Notes on crystals of space group R3m: elastic constant C44, elastic constant C11, elastic constant C33 and Poisson's ratio

This table lists the elastic constant C44, elastic constant C11, elastic constant C33 and Poisson's ratio of 11 crystals of space group R3m. All values were calculated with PET-MAD-S 1.6 in UPET.

| crystal | C44 (GPa) | C11 (GPa) | C33 (GPa) | Poisson's ratio |
|---|---|---|---|---|
| Ti4WC2N3 | 172.1 | 438 | 428.29 | 0.265 |
| Si6SnC | 51.9 | 177 | 187.07 | 0.255 |
| Ge9C | 41.8 | 134 | 165.58 | 0.245 |
| ZnAlInS4 | 32.1 | 115 | 100.45 | 0.360 |
| Al3Ga4InSb8 | 22.8 | 88 | 95.59 | 0.271 |
| Sn4Te3SeS4 | 16.5 | 62 | 60.88 | 0.309 |
| In4Au3P7 | 13.0 | 117 | 118.23 | 0.386 |
| ZnPbS2 | 12.5 | 83 | 77.28 | 0.308 |
| Hg5SeS4 | 10.5 | 70 | 80.08 | 0.389 |
| Mg2AsBr | 10.0 | 62 | 43.25 | 0.314 |
| LaCuNCl | 3.5 | 84 | 135.25 | 0.414 |

The Poisson's ratio spans a range from 0.245 for Ge9C to 0.414 for LaCuNCl. Crystals with a higher elastic constant C44 tend to have a lower Poisson's ratio. ZnAlInS4 and ZnPbS2 break the pattern. ZnAlInS4 has the higher elastic constant C44, at 32.1 GPa against 12.5 GPa. Its Poisson's ratio, 0.360, is higher than the 0.308 of ZnPbS2.